**Crystals of two elements, with calculated minimum direct gap, volume per atom and effective hole mass**

Each row holds one of 11 crystals of two elements. The columns give the minimum direct gap, volume per atom and effective hole mass, calculated with WC in Quantum ESPRESSO.

```
crystal    structure  minimum direct gap (eV)  volume per atom (Å³)  hole mass (mₑ)
ZnSe     zinc blende                      1.2                22.342            0.21
SrTe       rock salt                      2.3                35.861            0.33
B6P             R-3m                      2.4                 8.697            0.72
CdF2        fluorite                      3.3                13.088            2.75
ZrO2        P4_2/mnm                      3.6                12.763            1.94
KI         rock salt                      3.9                43.588            1.00
KBr        rock salt                      4.4                35.559            1.29
NaN3            R-3m                      4.4                14.924            2.28
KCl        rock salt                      5.1                30.756            1.62
SiO2            Ama2                      5.8                15.457            4.29
SrF2        fluorite                      7.1                15.943            2.13
```

- As a rule, a larger minimum direct gap comes with a larger effective hole mass. The trend is clear but not strict.
- KCl and CdF2 form an exception. The minimum direct gap of KCl is 5.1 eV, against 3.3 eV for CdF2. The effective hole mass of KCl is 1.62 mₑ, which is smaller than the 2.75 mₑ of CdF2.
- The comparison of KBr with ZrO2 gives another counterexample. For minimum direct gap, the values are 4.4 eV for KBr and 3.6 eV for ZrO2, so the minimum direct gap of KBr is larger. For effective hole mass, the values are 1.29 mₑ for KBr and 1.94 mₑ for ZrO2, so the effective hole mass of KBr is smaller.
- Among these crystals, the effective hole mass is largest for SiO2 (4.29 mₑ). It is smallest for ZnSe (0.21 mₑ).
- Consider the series KCl 1.62 mₑ, KBr 1.29 mₑ, KI 1.00 mₑ. One element moves down its group, and the effective hole mass falls at every step.